Electron affinity, minimum direct gap, ionisation energy and mean nearest-neighbour distance of films with (110) faces

Below are the electron affinity, minimum direct gap, ionisation energy and mean nearest-neighbour distance of 8 films with (110) faces. They were calculated with PBEsol. The program was the unnamed code.

| crystal | crystal structure | film | electron affinity (eV) | minimum direct gap (eV) | ionisation energy (eV) | mean nearest-neighbour distance (Å) |
|---|---|---|---|---|---|---|
| Sn3TeSe3S2(110) | – | 8 Å, Te at the surface | 5.0 | 0.41 | 5.4 | 2.592 |
| Sn3Se3S2O(110) | – | 8 Å, O at the surface | 5.2 | 0.63 | 5.8 | 2.407 |
| AlGaInP3(110) | C222_1 | 10.6 Å | 4.4 | 1.03 | 5.1 | 2.369 |
| AlSb(110) | zinc blende | 8.7 Å | 4.2 | 1.16 | 4.9 | 2.652 |
| LaSO(110) | Cmce | 8.0 Å | 1.7 | 2.04 | 3.6 | 2.193 |
| Mg3Zn2O5(110) | I4/mmm | 6.4 Å | 2.8 | 2.67 | 5.0 | 2.098 |
| Mg3ZnO4(110) | P4/mmm | 6.3 Å | 2.5 | 2.96 | 4.8 | 2.098 |
| HfO2(110) | P2_1/c | 10.8 Å | 2.0 | 3.94 | 5.9 | 2.029 |

No crystal in the table has a minimum direct gap above that of HfO2(110), which is 3.94 eV. None has a minimum direct gap below that of Sn3TeSe3S2(110), which is 0.41 eV. Where the mean nearest-neighbour distance is larger, the minimum direct gap is usually smaller. AlSb(110) and Sn3Se3S2O(110) form an exception. AlSb(110) has the larger mean nearest-neighbour distance of the two, with 2.652 Å against 2.407 Å. Its minimum direct gap, however, is larger, with 1.16 eV against 0.63 eV. Of the crystals in the table, 5 contain oxygen. For these, the minimum direct gap averages 2.45 eV. For the rest, it averages 0.87 eV.